Median optical transition energy and refractive index at 589 nm calculated for crystals that contain oxygen

What follows is a table of 8 crystals that contain oxygen. The median optical transition energy and refractive index at 589 nm given for each were calculated in VASP with TM.

```
crystal           structure  median optical transition energy (eV)  refractive index at 589 nm
ZrGeO3     cubic perovskite                                   4.34                       3.462
GeSnO3     cubic perovskite                                   4.51                       3.072
Ca2ZrTiO6            P4/mmm                                   6.50                       2.450
Sr2ZrTiO6            P4/mmm                                   6.89                       2.465
GeSiO3     cubic perovskite                                   5.86                       2.871
ZrTiPb2O6            P4/mmm                                   5.45                       3.030
TiGeO3     cubic perovskite                                   4.46                       3.640
HfGeO3     cubic perovskite                                   4.46                       3.406
```

Crystals with a higher median optical transition energy tend to have a lower refractive index at 589 nm, though the rule is not without exceptions. The tendency does not hold for Sr2ZrTiO6 and Ca2ZrTiO6. Here the crystal with the higher median optical transition energy, Sr2ZrTiO6 (6.89 eV against 6.50 eV), has the higher refractive index at 589 nm: 2.465 against 2.450.

Among the 5 crystals that contain germanium, the mean median optical transition energy is 4.73 eV. The remaining crystals have a mean of 6.28 eV. The highest median optical transition energy in the table belongs to Sr2ZrTiO6 (6.89 eV), the lowest to ZrGeO3 (4.34 eV).